We ran r2SCAN+D4 calculations in VASP for 17 crystals of two elements, and the table gives their elastic constant C12, longitudinal speed of sound and elastic constant C44.

| crystal | structure | C12 (GPa) | longitudinal speed of sound (km/s) | C44 (GPa) |
|---|---|---|---|---|
| BeO | zinc blende | 155 | 12.088 | 229.8 |
| AlN | zinc blende | 166 | 10.952 | 201.2 |
| BeS | zinc blende | 67 | 9.018 | 87.8 |
| MgO | zinc blende | 116 | 8.383 | 90.0 |
| MgS | zinc blende | 55 | 6.577 | 32.4 |
| BeSe | zinc blende | 54 | 6.075 | 71.4 |
| Al2Au | antifluorite | 101 | 4.867 | 58.3 |
| BeTe | zinc blende | 40 | 4.846 | 53.2 |
| Cu2O | Pn-3m | 126 | 4.770 | 4.8 |
| CdS | rock salt | 59 | 4.766 | 35.2 |
| MgSe | zinc blende | 45 | 4.760 | 26.3 |
| MgTe | zinc blende | 33 | 3.877 | 19.3 |
| CaCd | CsCl type | 28 | 3.764 | 33.4 |
| LaBi | rock salt | 14 | 3.411 | 19.4 |
| GaBi | zinc blende | 33 | 3.205 | 29.9 |
| In2Au | antifluorite | 60 | 3.198 | 26.3 |
| Ga2Au | antifluorite | 83 | 3.159 | 7.2 |

There is a tendency for the elastic constant C44 to be higher in crystals whose longitudinal speed of sound is higher. Compare Cu2O with GaBi. With 4.770 km/s, Cu2O has a higher longitudinal speed of sound than GaBi (3.205 km/s), and still its elastic constant C44 of 4.8 GPa is lower than that of GaBi, which is 29.9 GPa.

Of the crystals in the table, 3 contain oxygen. Their mean longitudinal speed of sound is 8.414 km/s, and that of the others is 5.177 km/s. The longitudinal speed of sound drops steadily along MgO 8.383 km/s, MgS 6.577 km/s, MgSe 4.760 km/s, MgTe 3.877 km/s, where a single element is replaced by the next one down its group.